## Table of maximum shift of a host atom and density of states near the Fermi level for point defects in crystals that contain copper

For 7 point defects in crystals that contain copper, the table gives the maximum shift of a host atom and density of states near the Fermi level calculated with r2SCAN+D3(BJ) in the unnamed plane-wave code.

```
crystal	crystal structure	defect	max. shift of a host atom (Å)	DOS within 0.4 eV of the Fermi level (states/eV per atom)
La2CuIr4Si3	P-4m2	O interstitial, cell of 31 atoms	0.65	0.427
Cu2TeSe	Pmm2	Se interstitial, cell of 33 atoms	0.43	0.353
ZnCuO2	P3m1	O vacancy (site 1 of 6), cell of 47 atoms	0.42	0.564
CuTe	Pmmn	Cu vacancy, cell of 31 atoms	0.20	0.406
LaCu7O12	Im-3	Cu vacancy (6-fold site), cell of 39 atoms	0.18	0.400
Al3Cu2	P-3m1	Cu interstitial, cell of 46 atoms	0.08	0.216
ThCu2Si2	I4/mmm	Cu-on-Si antisite, cell of 25 atoms	0.06	0.267
```

- Maximum shift of a host atom and density of states near the Fermi level tend to rise together here: a higher density of states near the Fermi level mostly comes with a larger maximum shift of a host atom.
- Compared with the Se interstitial in Cu2TeSe, the Cu vacancy in CuTe has the higher density of states near the Fermi level (0.406 states/eV per atom against 0.353 states/eV per atom), yet its maximum shift of a host atom, at 0.20 Å against 0.43 Å, is smaller.
- With 0.65 Å, the O interstitial in La2CuIr4Si3 has the largest maximum shift of a host atom listed, while the Cu-on-Si antisite in ThCu2Si2 has the smallest at 0.06 Å.